Calculated electron affinity and band gap for films that contain sulfur

The table below gives the electron affinity and band gap of 14 films that contain sulfur, calculated with HSEsol in VASP. The structures used here had already been relaxed with another method, PBE.

| crystal | crystal structure | film | electron affinity (eV) | band gap (eV) |
|---|---|---|---|---|
| Rh2S3(0001) | R-3c | 7.9 Å | 4.9 | 0.8 |
| Cu2SnS3(010) | Cc | 5.8 Å | 4.8 | 0.9 |
| PdPtS2(100) | P2/m | 9.2 Å | 5.1 | 1.1 |
| Sn2PbS3(10-10) | P-3m1 | 14.5 Å | 4.0 | 1.2 |
| Sn2SeS(11-20) | R-3m | 8.4 Å | 3.7 | 1.4 |
| AuPS4(100) | I-4 | 6.6 Å | 5.1 | 1.9 |
| CdHgSeS(11-20) | P3m1 | 6.5 Å | 4.2 | 2.2 |
| CdS(110) | zinc blende | 8.3 Å | 4.1 | 2.6 |
| Zn2SeS(10-10) | P6_3mc | 6.8 Å | 3.8 | 2.6 |
| NaYbS2(11-20) | R-3m | 5.9 Å | 2.5 | 2.7 |
| Zn3Se2S(10-10) | P6_3mc | 6.9 Å | 3.6 | 2.9 |
| CaMgS2(10-10) | R-3m | 4.5 Å | 2.6 | 3.1 |
| Li4SiGeS6(010) | Cm | 11.8 Å | 3.3 | 3.5 |
| Al2S3(10-11) | R-3c | 7.5 Å | 3.9 | 3.6 |

Of all the crystals listed, Al2S3(10-11) has the largest band gap (3.6 eV) and Rh2S3(0001) the smallest (0.8 eV). As a rule, the crystals with a larger band gap have a smaller electron affinity, though the rule is not strict.

A counterexample is Al2S3(10-11), which has a larger band gap than NaYbS2(11-20) (3.6 eV against 2.7 eV) and still an electron affinity that is larger (3.9 eV against 2.5 eV). The 3 crystals that contain tin have a mean band gap of 1.2 eV. For the others the mean is 2.5 eV.